### Crystals that contain lithium: elastic constant C44, volume per atom, elastic constant C12 and shear modulus

The table covers 9 crystals that contain lithium. Each row gives the elastic constant C44, volume per atom, elastic constant C12 and shear modulus as calculated with GFN1-xTB in tblite.

```
crystal,C44 (GPa),volume per atom (Å³),C12 (GPa),shear modulus (GPa)
LiTi2Se4 (spinel),28,19.89,39,23.42
LiZr4CuS8 (F-43m),25,20.27,59,21.37
LiW6Se8 (R-3),34,19.57,38,23.75
LiW3S6 (P-3m1),29,15.59,41,42.37
LiHgC12 (P6/mmm),1,12.41,180,63.58
LiCdC12 (P6/mmm),2,11.86,189,67.43
LiMo3S6 (P-3m1),20,16.21,33,27.07
LiAg3Cl4 (P-43m),7,24.63,36,5.12
LiZnC12 (P6/mmm),3,11.39,193,70.63
```

The extremes of the volume per atom are LiAg3Cl4 at 24.63 Å³ and LiZnC12 at 11.39 Å³. If you rank the rows by shear modulus, the volume per atom comes out in exactly the opposite order.

The series LiZnC12 11.39 Å³, LiCdC12 11.86 Å³, LiHgC12 12.41 Å³ changes one element down a group, and the volume per atom increases at every step. The 3 crystals that contain carbon have a mean volume per atom of 11.89 Å³, against 19.36 Å³ for the rest.